Computed effective electron mass, effective hole mass and band gap, crystals of space group P3m1

Scope: 10 crystals of space group P3m1. Quantities: effective electron mass, effective hole mass and band gap. Method: PW91, run in PySCF 2.15.1. Structures: relaxed in advance with PBEsol, not with the method used for these values. Unlike the other columns, the mean atomic mass is fixed by the formula alone.

| crystal | electron mass (mₑ) | hole mass (mₑ) | band gap (eV) | mean atomic mass (u) |
|---|---|---|---|---|
| ZnCdSe2 | 0.1 | 0.214 | 0.7 | 84 |
| Al2SbAs | 0.1 | 0.233 | 0.3 | 63 |
| CdZnS2 | 0.1 | 0.400 | 1.4 | 60 |
| Zn2SeS | 0.1 | 0.345 | 1.4 | 60 |
| Al3SbAs2 | 0.1 | 0.236 | 0.7 | 59 |
| YGaP2 | 0.1 | 1.269 | 0.7 | 55 |
| Zn3CdS4 | 0.2 | 0.479 | 1.6 | 55 |
| CdSiCS | 0.3 | 0.467 | 0.7 | 46 |
| Si3PbC4 | 0.3 | 0.606 | 0.5 | 42 |
| Si5SnC6 | 0.4 | 0.610 | 0.9 | 28 |

The extremes of effective hole mass are 1.269 mₑ for YGaP2 and 0.214 mₑ for ZnCdSe2. Most crystals with a larger effective hole mass show a lower mean atomic mass. The tendency does not hold for YGaP2 and Si3PbC4. Although YGaP2 has the larger effective hole mass, 1.269 mₑ against 0.606 mₑ, its mean atomic mass of 55 u is higher than the 42 u of Si3PbC4.